## Crystals of space group P4/nmm: Young's modulus, volume per atom, minimum optical phonon frequency and longitudinal speed of sound

Here 16 crystals of space group P4/nmm appear with their Young's modulus, volume per atom, minimum optical phonon frequency and longitudinal speed of sound, each computed with SevenNet-0 using SevenNet 0.13.0.

\begin{tabular}{lrrrr}
\hline
crystal & Young's modulus (GPa) & volume per atom (Å³) & min. optical phonon at Γ (cm⁻¹) & longitudinal speed of sound (km/s) \\
\hline
ThSbTe & 55.35 & 30.17 & 41 & 3.2 \\
ThSbSe & 60.23 & 26.95 & 40 & 3.4 \\
MgHgBi & 15.37 & 26.58 & 27 & 2.2 \\
ThSbS & 74.80 & 25.67 & 40 & 3.9 \\
SrAgSCl & 22.46 & 23.54 & 25 & 3.3 \\
PrAl2Ag2 & 39.70 & 20.96 & 45 & 3.7 \\
ThCo2Ge2 & 75.99 & 16.68 & 53 & 4.2 \\
WO3 & 238.13 & 14.45 & -33 & 6.9 \\
CoPdGe & 88.65 & 13.70 & 71 & 4.6 \\
YScN2 & 255.23 & 13.27 & 131 & 7.9 \\
NbWC & 217.34 & 13.06 & 104 & 5.6 \\
CoNiPt & 164.19 & 12.56 & 54 & 4.9 \\
ScInN2 & 234.78 & 12.22 & 107 & 6.9 \\
ZrHfN2 & 248.90 & 12.00 & 75 & 6.2 \\
ZrNbN2 & 199.49 & 11.96 & 45 & 7.0 \\
ZrCoBC & 186.01 & 10.82 & 95 & 6.9 \\
\hline
\end{tabular}

- The Young's modulus peaks at 255.23 GPa for YScN2 and bottoms out at 15.37 GPa for MgHgBi.
- A higher longitudinal speed of sound tends to go with a higher Young's modulus.
- ZrNbN2 and ZrHfN2 go against this tendency: ZrNbN2 has the higher longitudinal speed of sound (7.0 km/s against 6.2 km/s), yet its Young's modulus is lower (199.49 GPa against 248.90 GPa).
- Of the crystals, 4 contain nitrogen. Their mean Young's modulus is 234.60 GPa, compared with 103.19 GPa for the rest.
- The series ThSbS 74.80 GPa, ThSbSe 60.23 GPa, ThSbTe 55.35 GPa replaces one element by the next heavier member of its group, and the Young's modulus decreases each time.

The table lists imaginary frequencies as negative numbers. Any negative value therefore tells us that the structure is unstable as given.